### Calculated work function, mean nearest-neighbour distance and band gap for films that contain magnesium

For 7 films that contain magnesium I computed the work function, mean nearest-neighbour distance and band gap using PBE as implemented in the unnamed code. The values are collected below.

| crystal | crystal structure | film | work function (eV) | mean nearest-neighbour distance (Å) | band gap (eV) |
|---|---|---|---|---|---|
| La6MgIn(010) | Cm | 7.5 Å | 2.78 | 3.373 | 0.00 |
| MgAlIn5(100) | – | 12 Å, Mg at the surface | 3.66 | 3.067 | 0.00 |
| MgIn3Ag2(10-10) | – | 10 Å, Ag at the surface | 3.93 | 2.846 | 0.00 |
| MgAl2In3(10-10) | – | 10 Å, Al at the surface | 4.06 | 2.830 | 0.00 |
| Li2Mg(100) | Cmcm | 7.3 Å | 3.33 | 2.820 | 0.00 |
| Mg2Sn2As3(11-20) | R3m | 4.0 Å | 4.69 | 2.724 | 0.00 |
| MgZn3O4(11-20) | R-3m | 4.6 Å | 4.73 | 2.027 | 0.00 |

The mean nearest-neighbour distance ranges from 2.027 Å for MgZn3O4(11-20) to 3.373 Å for La6MgIn(010). There is a tendency for the work function to be smaller in crystals whose mean nearest-neighbour distance is larger, but it does not hold for every pair. MgIn3Ag2(10-10) does not fit this: its mean nearest-neighbour distance is larger than that of Li2Mg(100) (2.846 Å against 2.820 Å), yet its work function is larger (3.93 eV against 3.33 eV).